**Table of lattice parameter a and density for crystals of space group R3 that contain chlorine**

Below are the lattice parameter a and density of 6 crystals of space group R3 that contain chlorine. They were calculated, not measured. The method was PET-OMat-S+D3(BJ), and the program was UPET 0.3.1.

| crystal | a (Å) | density (g/cm³) |
|---|---|---|
| ScAlCl6 | 6.158 | 2.463 |
| YScCl6 | 6.593 | 2.590 |
| ScGaCl6 | 6.212 | 2.768 |
| LuScCl6 | 6.496 | 3.329 |
| TiPbCl6 | 6.798 | 3.513 |
| SnPbCl6 | 6.924 | 3.801 |

- The lattice parameter a ranges from 6.158 Å for ScAlCl6 to 6.924 Å for SnPbCl6.
- The table shows a tendency. A larger lattice parameter a usually comes with a higher density.
- YScCl6 and ScGaCl6 go against this tendency. YScCl6 has the larger lattice parameter a, 6.593 Å against 6.212 Å. Yet its density is lower, 2.590 g/cm³ against 2.768 g/cm³.